Listed below are 17 oxygen interstitials with their defect formation energy and maximum shift of a host atom, all calculated with MACE-MPA-0 in MACE 0.3.16.

| crystal | crystal structure | defect | defect formation energy (eV) | max. shift of a host atom (Å) |
|---|---|---|---|---|
| C | diamond | O interstitial, cell of 33 atoms | 8.8 | 0.44 |
| AlN | I4/mmm | O interstitial, −2% biaxial strain in the (001) plane, cell of 33 atoms | 4.2 | 0.60 |
| K2TaNbO6 | Fm-3m | O interstitial, cell of 31 atoms | 3.8 | 0.46 |
| NbC | rock salt | O interstitial, cell of 33 atoms | 2.1 | 0.24 |
| ZrHfO4 | Cmmm | O interstitial, cell of 25 atoms | 1.5 | 0.73 |
| AgAu | R-3m | O interstitial, cell of 33 atoms | 0.8 | 0.32 |
| ZrTiN2 | R-3m | O interstitial, cell of 33 atoms | 0.8 | 0.24 |
| Ru | fcc | O interstitial, cell of 28 atoms | 0.5 | 0.16 |
| HfIr3 | Cu3Au type | O interstitial, cell of 33 atoms | 0.5 | 0.18 |
| Al2GaIn3N6 | Cm | O interstitial, cell of 37 atoms | -0.1 | 0.67 |
| ScInCu2O4 | P2/m | O interstitial, cell of 33 atoms | -0.4 | 0.35 |
| AlIn2N3 | P3m1 | O interstitial, cell of 25 atoms | -0.6 | 0.61 |
| PbS | rock salt | O interstitial, cell of 33 atoms | -0.7 | 0.48 |
| CuSn | NiAs type | O interstitial, cell of 33 atoms | -0.9 | 0.40 |
| Ca3LaSi8 | P-4m2 | O interstitial, cell of 25 atoms | -3.7 | 0.31 |
| CeAs | rock salt | O interstitial, cell of 33 atoms | -3.7 | 0.32 |
| YAl2 | cubic Laves | O interstitial, cell of 49 atoms | -4.2 | 0.17 |

Between defect formation energy and maximum shift of a host atom, the table shows no evident link.

Each defect is neutral, and its energy assumes atoms exchanged with the pure elements.